The table lists the density and volume per atom of 10 crystals that contain molybdenum. All values were calculated with PBEsol in Quantum ESPRESSO 7.5.

| crystal | density (g/cm³) | volume per atom (Å³) |
|---|---|---|
| RhMo (P4/mmm) | 11.594 | 14.24 |
| VMoS5 (I4mm) | 2.471 | 29.49 |
| TiMoSi2Ge2 (C2) | 6.672 | 14.32 |
| W3Mo5N8 (P3m1) | 12.013 | 9.88 |
| MoPb2 (P6_222) | 13.145 | 21.49 |
| TiNb2MoN4 (P-3m1) | 7.875 | 10.17 |
| ZrIr2MoSi2 (Pmn2_1) | 11.755 | 14.78 |
| Al2W5Mo (P-4m2) | 14.645 | 15.15 |
| NbMoSiC (Pmm2) | 7.359 | 12.92 |
| WMo (Ama2) | 14.758 | 15.74 |

The largest value of the volume per atom is 29.49 Å³, for VMoS5. The smallest is 9.88 Å³, for W3Mo5N8. Knowing the density does not help to predict the volume per atom in this set. Density is the mean atomic mass divided by the volume per atom. With mass in u and volume in Å³, multiply by 1.6605 to get g/cm³.